For 9 point defects in crystals that contain lead we computed the distance to the site's neighbours and change in volume per atom with r2SCAN+rVV10 in the unnamed plane-wave code, and the results are collected in the table.

```
crystal,crystal structure,defect,mean distance to neighbours (Å),change in volume (%)
PbTe,rock salt,"Ni-doped, cell of 32 atoms",3.01,-1.386
SnPbTeSe,R3m,"In-doped, cell of 28 atoms",3.10,-2.228
PbSbS2Br,C2/m,"P-doped, cell of 30 atoms",2.74,-0.497
PbO2,rutile,6.25% C,2.27,2.369
PbSe,rock salt,"Nb-doped, cell of 54 atoms",2.77,-1.263
Ti3PbO7,P2_1/m,"Sn-doped, cell of 44 atoms",2.39,-0.394
PbO,P6_3mc,"Bi-doped, cell of 32 atoms",2.20,-0.743
Sn2Pb5Se3S4,Imm2,12.5% P,2.88,-0.943
Pb6Te2Se3S,P3m1,"In-doped, cell of 36 atoms",2.99,-0.786
```

Among these crystals, In-doped SnPbTeSe has the smallest change in volume per atom, -2.228 %, while PbO2 with 6.25% C has the largest change in volume per atom, 2.369 %. If you compare two crystals from the table, the one with the larger distance to the site's neighbours usually has the smaller change in volume per atom. Compare Sn-doped Ti3PbO7 with Bi-doped PbO. Although Sn-doped Ti3PbO7 has a larger distance to the site's neighbours (2.39 Å versus 2.20 Å), its change in volume per atom is larger (-0.394 % versus -0.743 %). A further exception is In-doped Pb6Te2Se3S compared with Nb-doped PbSe: In-doped Pb6Te2Se3S has the larger distance to the site's neighbours (2.99 Å against 2.77 Å), yet its change in volume per atom is larger (-0.786 % against -1.263 %). Averaged over the 3 crystals that contain oxygen, the change in volume per atom is 0.411 %. For the remaining crystals the average is -1.184 %.